I ran PBEsol calculations in FLEUR MaX-R8.1 for 14 crystals that contain oxygen and collected their band gaps in the table below. Structure relaxation was done earlier, with PBE. The mean atomic mass needs no calculation beyond the formula itself.

```
crystal    structure  band gap (eV)  mean atomic mass (u)
MgMnO2          P3m1          0.000                 27.81
NiAu2O4       I4_1/a          0.000                 73.80
Cu2SO           R-3m          0.000                 43.79
Cu2O           Pn-3m          0.424                 47.70
GeSn3O8         Immm          0.556                 46.40
GaIn3O6           R3          1.056                 51.02
TiO2            Pa-3          1.402                 26.62
CaBi2O4          R3m          1.503                 74.58
MgIn2O4       spinel          1.745                 45.42
ZrHfPb2O6     P4/mmm          2.272                 78.01
MgZnGe2O6         R3          2.686                 33.09
ZrO2          rutile          3.486                 41.07
YScO3           P3m1          3.533                 36.37
SrHfO3        I4/mcm          4.006                 62.82
```

In this set, knowing the band gap of a crystal tells me little about its mean atomic mass. With PBEsol, calculated band gaps tend to come out smaller than measured band gaps.